### Summary of elastic constant C33, bulk modulus and shear modulus for crystals that contain oxygen

The following table gives the elastic constant C33, bulk modulus and shear modulus of 11 crystals that contain oxygen, as calculated in the unnamed plane-wave code with r2SCAN+rVV10.

```
crystal    structure  C33 (GPa)  bulk modulus (GPa)  shear modulus (GPa)
MgSiO3           R3c      413.1                 248                  158
Mg3ZnO4         R-3m      361.5                 176                  114
Be3CdO4        I-42m      212.9                 185                   83
InBO3           R-3c      202.0                 179                   78
WMoO4          P-6m2       63.1                 117                   65
TiSnPb2O6       P4mm      154.7                 136                   65
ZrTiPb2O6       P4mm      126.4                 123                   52
BaO2          I4/mmm      159.2                  82                   42
Ca4Bi2O       I4/mmm       91.3                  51                   35
BaPbO2          R-3m      168.7                  45                   15
AgAu3O2         R-3m      109.3                  86                    7
```

The shear modulus and the elastic constant C33 mostly move in the same direction. A crystal with a higher shear modulus usually also has a higher elastic constant C33. Comparing WMoO4 with BaPbO2 shows an exception. The shear modulus of WMoO4 is higher (65 GPa against 15 GPa), while its elastic constant C33 is lower (63.1 GPa against 168.7 GPa).